This table covers density, volume per atom and band gap for 8 crystals of space group R32 that contain oxygen. The numbers come from calculations. They were run in SIESTA with PBEsol. The atomic mass column needs no calculation. The formula fixes it.

```
crystal,density (g/cm³),volume per atom (Å³),mean atomic mass (u),band gap (eV)
Ga3InB4O12,4.9,9.5,28.0,2.4
YGa3B4O12,4.6,9.7,26.7,4.6
LaFe2BiO6,8.2,11.3,55.6,0.0
LaRu2BiO6,8.8,12.1,64.6,0.0
GaAg3O3,7.3,14.3,63.0,0.0
GeO2,3.1,18.7,34.9,3.0
TiO2,2.0,22.5,26.6,3.6
SnO2,3.2,25.8,50.2,2.0
```

The mean atomic mass and the band gap tend to move in opposite directions. A higher mean atomic mass usually comes with a smaller band gap. Not every pair fits. YGa3B4O12 has the higher mean atomic mass, 26.7 u compared with 26.6 u for TiO2. Its band gap, 4.6 eV, is larger than the 3.6 eV of TiO2.